Computed distance to the site's neighbours and change in volume per atom, point defects in crystals that contain lead

The table lists distance to the site's neighbours and change in volume per atom for 6 point defects in crystals that contain lead, calculated with r2SCAN+SOC in the unnamed code.

```
crystal,crystal structure,defect,mean distance to neighbours (Å),change in volume (%)
Pb4TeSe3,Cmmm,"Bi-doped, cell of 32 atoms",3.18,0.0
PbTiO3,P4mm,"Li-doped, cell of 30 atoms",2.17,0.1
TiSnPb2O6,P4mm,"Y-doped, cell of 40 atoms",2.26,4.2
Li4Ag2PbBi,R3m,"Al-doped, cell of 32 atoms",2.86,1.2
PbSe2,I4/mcm,"In-doped, cell of 24 atoms",3.15,-1.0
PbTe,rock salt,"Lu-doped, cell of 32 atoms",3.09,-0.8
```

Y-doped TiSnPb2O6 has the largest change in volume per atom (4.2 %), In-doped PbSe2 the smallest (−1.0 %). In most cases a larger change in volume per atom comes with a smaller distance to the site's neighbours. Bi-doped Pb4TeSe3 and In-doped PbSe2 run against this: Bi-doped Pb4TeSe3 has the larger change in volume per atom (0.0 % against −1.0 %), yet its distance to the site's neighbours is larger, 3.18 Å against 3.15 Å.